Exercise: elastic constant C12, mean nearest-neighbour distance and minimum optical phonon frequency for a set of crystals that contain magnesium

The elastic constant C12, mean nearest-neighbour distance and minimum optical phonon frequency of 17 crystals that contain magnesium appear in the table that follows. They come from calculations with MACE-MPA-0, carried out in MACE.

```json
[
  {"crystal": "MgHfAl2O6", "structure": "R3", "C12 (GPa)": 140, "mean nearest-neighbour distance (Å)": 1.92, "min. optical phonon at Γ (cm⁻¹)": 183},
  {"crystal": "MgPtO2", "structure": "R-3m", "C12 (GPa)": 73, "mean nearest-neighbour distance (Å)": 1.98, "min. optical phonon at Γ (cm⁻¹)": 142},
  {"crystal": "MgIn2GeO6", "structure": "P-6m2", "C12 (GPa)": 146, "mean nearest-neighbour distance (Å)": 1.99, "min. optical phonon at Γ (cm⁻¹)": 65},
  {"crystal": "MgIn2SnO6", "structure": "P-6m2", "C12 (GPa)": 172, "mean nearest-neighbour distance (Å)": 2.07, "min. optical phonon at Γ (cm⁻¹)": -27},
  {"crystal": "Mg2CdHg3O6", "structure": "R3", "C12 (GPa)": 66, "mean nearest-neighbour distance (Å)": 2.10, "min. optical phonon at Γ (cm⁻¹)": 35},
  {"crystal": "MgSn2PbO6", "structure": "R3", "C12 (GPa)": 110, "mean nearest-neighbour distance (Å)": 2.13, "min. optical phonon at Γ (cm⁻¹)": 90},
  {"crystal": "Mg6CdO7", "structure": "R-3m", "C12 (GPa)": 81, "mean nearest-neighbour distance (Å)": 2.14, "min. optical phonon at Γ (cm⁻¹)": 73},
  {"crystal": "Mg5Hg2O7", "structure": "R-3m", "C12 (GPa)": 85, "mean nearest-neighbour distance (Å)": 2.18, "min. optical phonon at Γ (cm⁻¹)": -57},
  {"crystal": "MgHgSe2", "structure": "P3m1", "C12 (GPa)": 36, "mean nearest-neighbour distance (Å)": 2.64, "min. optical phonon at Γ (cm⁻¹)": 41},
  {"crystal": "MgScPtSi", "structure": "P6_3mc", "C12 (GPa)": 128, "mean nearest-neighbour distance (Å)": 2.66, "min. optical phonon at Γ (cm⁻¹)": 78},
  {"crystal": "Mg4PbSb2P2", "structure": "P4/mmm", "C12 (GPa)": 39, "mean nearest-neighbour distance (Å)": 2.69, "min. optical phonon at Γ (cm⁻¹)": -42},
  {"crystal": "MgAlAu", "structure": "half-Heusler", "C12 (GPa)": 51, "mean nearest-neighbour distance (Å)": 2.70, "min. optical phonon at Γ (cm⁻¹)": 176},
  {"crystal": "MgZnSn2Sb4", "structure": "I-4", "C12 (GPa)": 36, "mean nearest-neighbour distance (Å)": 2.74, "min. optical phonon at Γ (cm⁻¹)": 40},
  {"crystal": "Mg3Mn2Ni", "structure": "P4/mmm", "C12 (GPa)": 37, "mean nearest-neighbour distance (Å)": 2.76, "min. optical phonon at Γ (cm⁻¹)": 57},
  {"crystal": "Mg4GaRe", "structure": "F-43m", "C12 (GPa)": 47, "mean nearest-neighbour distance (Å)": 2.83, "min. optical phonon at Γ (cm⁻¹)": -144},
  {"crystal": "Mg2AgAu", "structure": "Heusler", "C12 (GPa)": 59, "mean nearest-neighbour distance (Å)": 2.87, "min. optical phonon at Γ (cm⁻¹)": 72},
  {"crystal": "CaYMg4", "structure": "F-43m", "C12 (GPa)": 22, "mean nearest-neighbour distance (Å)": 3.23, "min. optical phonon at Γ (cm⁻¹)": 102}
]
```

At one end of the range of elastic constants C12 stands MgIn2SnO6, with 172 GPa. At the other end is CaYMg4, with 22 GPa. Crystals with a higher elastic constant C12 tend, on the whole, to have a smaller mean nearest-neighbour distance. This does not hold for every pair. Although the elastic constant C12 of Mg2AgAu (59 GPa) is higher than that of MgHgSe2 (36 GPa), the mean nearest-neighbour distance of Mg2AgAu is larger: 2.87 Å against 2.64 Å. A further case runs against the trend. For MgScPtSi the elastic constant C12 is 128 GPa and for Mg2CdHg3O6 it is 66 GPa, so MgScPtSi has the higher elastic constant C12. Even so, the mean nearest-neighbour distance of MgScPtSi, 2.66 Å, is larger than the 2.10 Å of Mg2CdHg3O6. Of the crystals listed, 8 contain oxygen. Their mean elastic constant C12 is 109 GPa, against 51 GPa for the others. Before going further, check the phonon frequencies in the table for negative values. By convention these denote imaginary frequencies, which show that the structure is not stable as it stands.